We calculate the outward shift of the neighbours, maximum shift of a host atom and defect formation energy of 7 point defects in crystals that contain strontium. We use SevenNet-l3i5 and run the calculations in SevenNet. The table below shows the results.

\begin{tabular}{lrrrrr}
\hline
crystal & crystal structure & defect & mean outward shift of neighbours (Å) & max. shift of a host atom (Å) & defect formation energy (eV) \\
\hline
Sr2TlAsI2 & P-6m2 & As-on-Tl antisite, +0.75\% biaxial strain in the (0001) plane, cell of 24 atoms & 0.015 & 0.13 & 2.436 \\
Sr3Ti2O7 & I4/mmm & Ti vacancy, cell of 23 atoms & 0.096 & 0.22 & 14.675 \\
Sr2NbRuO6 & I4/m & Sr vacancy, cell of 29 atoms & 0.044 & 0.30 & 4.655 \\
Sr2PbO4 & Pbam & Sr vacancy, cell of 27 atoms & 0.188 & 0.42 & 7.315 \\
Sr2TaAlO6 & Fm-3m & Al-on-Ta antisite, cell of 40 atoms & -0.034 & 0.09 & 4.774 \\
Na2SrCdSb2 & Pmc2\_1 & Cd-on-Sr antisite, cell of 24 atoms & -0.017 & 0.22 & 2.191 \\
BaSrNb2O6 & P4/mmm & Ba-on-Nb antisite, cell of 30 atoms & 0.293 & 0.98 & 1.848 \\
\hline
\end{tabular}

At the top of the outward shift of the neighbours scale stands the Ba-on-Nb antisite in BaSrNb2O6, with 0.293 Å. At the bottom stands the Al-on-Ta antisite in Sr2TaAlO6, with -0.034 Å. The table shows a trend. The maximum shift of a host atom is usually larger in crystals whose outward shift of the neighbours is larger. An exception is the As-on-Tl antisite in Sr2TlAsI2 against the Cd-on-Sr antisite in Na2SrCdSb2: the As-on-Tl antisite in Sr2TlAsI2 has the larger outward shift of the neighbours of the two (0.015 Å against -0.017 Å), yet its maximum shift of a host atom of 0.13 Å is smaller than that of the Cd-on-Sr antisite in Na2SrCdSb2 (0.22 Å). We treat the defects as neutral. The energies refer to atoms exchanged with the pure elements.